Computed work function and mean nearest-neighbour distance of films with (110) faces

The table below contains 12 films with (110) faces. For each of them it gives the work function and mean nearest-neighbour distance, which were calculated with PBEsol using SIESTA.

```
crystal          crystal structure                     film  work function (eV)  mean nearest-neighbour distance (Å)
TiMoN(110)                  I4_1md                    5.9 Å                 3.1                                1.973
Li2Zn3CuN3(110)                  –  10 Å, Cu at the surface                 4.4                                1.984
TiN(110)                 rock salt                    7.5 Å                 2.9                                2.020
NiPtSi2(110)                  P4mm                    6.9 Å                 4.9                                2.357
Zn3Ni2Cu(110)               P4/mmm                    7.6 Å                 4.2                                2.437
LiCuPd2(110)               Heusler                    4.2 Å                 4.3                                2.556
AgSe(110)              zinc blende                   10.3 Å                 6.0                                2.569
Ni2PtSn(110)                     –   8 Å, Sn at the surface                 4.3                                2.575
W(110)                           –    9 Å, W at the surface                 4.6                                2.680
MgPd(110)                CsCl type                    4.5 Å                 3.6                                2.684
TaW(110)                         –   9 Å, Ta at the surface                 4.5                                2.730
LiMg(110)                CsCl type                   14.5 Å                 3.2                                2.935
```

The work function ranges from 2.9 eV for TiN(110) to 6.0 eV for AgSe(110). The work function does not follow the mean nearest-neighbour distance in any clear way here.